The calculations cover 9 crystals that contain barium. They were run with WC in FLEUR MaX-R8.1. The table collects the resulting effective electron mass and band gap. Before these calculations, all structures had been relaxed with PBE. The mean atomic mass is not a calculated result. It follows directly from the formula. WC tends to give band gaps below the measured values.

| crystal | structure | mean atomic mass (u) | electron mass (mₑ) | band gap (eV) |
|---|---|---|---|---|
| BaTiO3 | cubic perovskite | 47 | 0.60 | 1.72 |
| BaSrF4 | R-3m | 50 | 0.50 | 6.54 |
| BaZrO3 | I4/mcm | 55 | 0.50 | 3.10 |
| BaMg2AsP | P4mm | 58 | 0.36 | 1.12 |
| BaSrO2 | R-3m | 64 | 0.53 | 2.59 |
| BaCa2AsP | P4mm | 65 | 0.30 | 1.55 |
| BaSr2AsP | P4mm | 84 | 0.27 | 1.05 |
| BaCd2AsP | P4mm | 94 | 0.21 | 0.30 |
| BaPbO2 | P4/mmm | 94 | 0.19 | 0.68 |

A higher mean atomic mass usually means a smaller effective electron mass in this table. The link is a tendency, not an exact one. BaSrO2 and BaSrF4 do not fit the tendency. BaSrO2 has a higher mean atomic mass (64 u, against 50 u for BaSrF4). Its effective electron mass is larger all the same (0.53 mₑ, against 0.50 mₑ). BaTiO3 has the largest effective electron mass here, 0.60 mₑ. BaPbO2 has the smallest, 0.19 mₑ.